## Calculated densities of states at the Fermi level for crystals of three elements

For 6 crystals of three elements, the densities of states at the Fermi level were calculated with rSCAN using GPAW, and the results are collected in the table below. Structural relaxation was carried out separately, with PBEsol, before the present calculations were run. The column for mean atomic mass follows from each formula alone and is independent of the calculations.

| crystal | DOS at the Fermi level (states/eV per atom) | mean atomic mass (u) |
|---|---|---|
| NiPtSi (P6_3/mmc) | 0.489 | 94.0 |
| CdGeN2 (P3m1) | 0.084 | 53.3 |
| Co3InN (Pm-3m) | 0.303 | 61.1 |
| HfFeSe (half-Heusler) | 0.027 | 104.4 |
| TiNbO4 (I-4m2) | 0.464 | 34.1 |
| NiPdSi (P6_3/mmc) | 0.479 | 64.4 |

The density of states at the Fermi level ranges from 0.027 states/eV per atom for HfFeSe up to 0.489 states/eV per atom for NiPtSi. Within this set, knowing the mean atomic mass of a crystal says little about its density of states at the Fermi level.